# Calculated ionisation energy, electron affinity and minimum direct gap of sheets that contain germanium

All entries in the table below, the ionisation energy, electron affinity and minimum direct gap of 9 sheets that contain germanium, are results of calculations with LDA performed in Quantum ESPRESSO. The geometries used here come from an earlier relaxation with rev-vdW-DF2.

```
crystal           form  ionisation energy (eV)  electron affinity (eV)  minimum direct gap (eV)
GePbO2        2 layers                    4.78                     2.9                    2.486
GeSe      single layer                    4.80                     3.7                    1.103
GeS           2 layers                    5.13                     3.7                    1.387
GeSnO2    single layer                    5.86                     4.2                    2.143
GeSnS2        2 layers                    5.03                     4.2                    1.097
GeSnSe2       2 layers                    5.01                     4.3                    1.066
GeBi2Te4  single layer                    5.42                     4.5                    1.117
La2GeI2       2 layers                    5.06                     4.7                    0.315
Sc2Ge2S5      2 layers                    6.23                     5.3                    0.916
```

There is a general tendency for the electron affinity to be smaller where the minimum direct gap is larger. One exception is GeSnO2: its minimum direct gap of 2.143 eV is larger than that of GeSe (1.103 eV), but its electron affinity, 4.2 eV, is larger than the 3.7 eV of GeSe. Of the crystals in the table, Sc2Ge2S5 has the largest electron affinity, at 5.3 eV, and GePbO2 the smallest, at 2.9 eV.